**A comparison of density of states near the Fermi level and distance to the site's neighbours across point defects in crystals that contain aluminium**

This table summarizes calculated values of density of states near the Fermi level and distance to the site's neighbours for 10 point defects in crystals that contain aluminium. Each value comes from LAK, as implemented in VASP 6.6.1.

| crystal | crystal structure | defect | DOS within 0.4 eV of the Fermi level (states/eV per atom) | mean distance to neighbours (Å) |
|---|---|---|---|---|
| AlInB2P4 | R3m | Ge-doped, cell of 32 atoms | 0.075 | 2.4243 |
| Al3Ir | P6_3/mmc | 25% Pt | 0.145 | 2.6921 |
| Al2B3Sb5 | Imm2 | 20% Te | 0.181 | 2.3765 |
| TaNbAl6 | C2/m | 8.33% Ge | 0.224 | 2.8364 |
| Al3Cu2 | R-3m | 25% Au | 0.275 | 2.8228 |
| Ti6Al16Ir7 | Fm-3m | Nb-doped, cell of 29 atoms | 0.353 | 3.0676 |
| ScAl | CsCl type | Ta-doped, cell of 32 atoms | 0.482 | 2.8764 |
| Al2Cu | I4/mcm | 25% V | 0.483 | 2.5950 |
| Ti2AlCu | P4/mmm | 25% Pb | 0.964 | 2.9711 |
| Nb6AlIn | Pm-3 | 16.7% Ta | 1.169 | 3.0793 |

The largest distance to the site's neighbours in the table belongs to Nb6AlIn with 16.7% Ta (3.0793 Å), and the smallest to Al2B3Sb5 with 20% Te (2.3765 Å). In most cases, a crystal with a higher density of states near the Fermi level than another also has a larger distance to the site's neighbours. Among the departures from this tendency is Al2Cu with 25% V. Its density of states near the Fermi level of 0.483 states/eV per atom exceeds the 0.224 states/eV per atom of TaNbAl6 with 8.33% Ge, whereas its distance to the site's neighbours (2.5950 Å) is smaller than the 2.8364 Å found for TaNbAl6 with 8.33% Ge.